The table below lists the formation energy and lattice parameter a of 14 crystals of space group Pm-3m, calculated with BEEF-vdW in VASP 6.6.1.

| crystal | formation energy (eV/atom) | a (Å) |
|---|---|---|
| Ga3InP4 | 0.067 | 5.290 |
| GaIn3P4 | 0.066 | 5.485 |
| Pt4Se3S | 0.024 | 5.280 |
| TaV3C4 | -0.467 | 4.264 |
| TiCr3N4 | -0.702 | 4.193 |
| Hf3CdN4 | -1.105 | 4.597 |
| Zr4C3N | -1.155 | 4.685 |
| Hf4C3N | -1.232 | 4.621 |
| Ba3InO | -1.289 | 5.548 |
| Sr3InO | -1.337 | 5.264 |
| Ti3CrN4 | -1.352 | 4.231 |
| Ca3InO | -1.432 | 4.927 |
| Y3InO | -1.441 | 4.799 |
| Zr3HfCN3 | -1.525 | 4.614 |

The lattice parameter a was largest for Ba3InO (5.548 Å) and smallest for TiCr3N4 (4.193 Å). Sorting the crystals by formation energy did not bring the lattice parameter a into any clear order.